Calculated transverse speed of sound and Young's modulus for crystals of space group Pmc2_1

Here are calculated transverse speed of sound and Young's modulus for 16 crystals of space group Pmc2_1. The calculations were done with PET-OMat-S in UPET 0.3.1.

| crystal | transverse speed of sound (km/s) | Young's modulus (GPa) |
|---|---|---|
| B2PN | 8.168 | 483.05 |
| Al2PN | 4.840 | 163.42 |
| ZrHfMo2Si2 | 3.550 | 268.44 |
| ZrTaSi2 | 3.491 | 250.89 |
| VCo4Si | 3.385 | 240.69 |
| TiWSi2 | 3.328 | 235.68 |
| VWGe4 | 3.224 | 234.56 |
| LiMnSnO4 | 3.150 | 126.95 |
| NiRuGe2 | 2.892 | 191.62 |
| PdIrSi2 | 2.830 | 208.48 |
| NiIrSiGe | 2.631 | 189.00 |
| NiPtSiGe | 2.378 | 152.56 |
| NiPdPtSi | 1.964 | 122.76 |
| CuAgP2Se2 | 1.941 | 51.08 |
| ZrPtGe2 | 1.914 | 97.50 |
| TiWO5 | 1.607 | 28.71 |

I see a general tendency for a higher transverse speed of sound to go with a higher Young's modulus. Al2PN does not fit the trend. Compared with TiWSi2, its transverse speed of sound is higher (4.840 km/s against 3.328 km/s), while its Young's modulus is lower (163.42 GPa against 235.68 GPa). LiMnSnO4 and NiIrSiGe likewise do not fit. Of the two, LiMnSnO4 has the higher transverse speed of sound, 3.150 km/s as opposed to 2.631 km/s, yet I get a Young's modulus of 126.95 GPa for LiMnSnO4, which is lower than the 189.00 GPa of NiIrSiGe. Of the entries, 3 contain phosphorus. Their mean transverse speed of sound is 4.983 km/s, while the other crystals come to 2.796 km/s.